This table holds density and mean nearest-neighbour distance for 9 crystals of two elements, each obtained from PBE+D3 calculations run in SIESTA.

| crystal | density (g/cm³) | mean nearest-neighbour distance (Å) |
|---|---|---|
| Pb2O3 (Cmcm) | 9.6 | 2.293 |
| Al2O3 (Cmcm) | 4.1 | 1.887 |
| HgSe (zinc blende) | 7.8 | 2.681 |
| AlP (wurtzite) | 2.3 | 2.381 |
| CdCl2 (R-3m) | 4.0 | 2.668 |
| CdO (zinc blende) | 6.3 | 2.227 |
| InTe (P6_3/mmc) | 5.4 | 2.843 |
| GaP (wurtzite) | 4.0 | 2.380 |
| AlP (zinc blende) | 2.3 | 2.382 |

Density and mean nearest-neighbour distance look unrelated across these entries. The mean nearest-neighbour distance ranges from 1.887 Å for Al2O3 to 2.843 Å for InTe.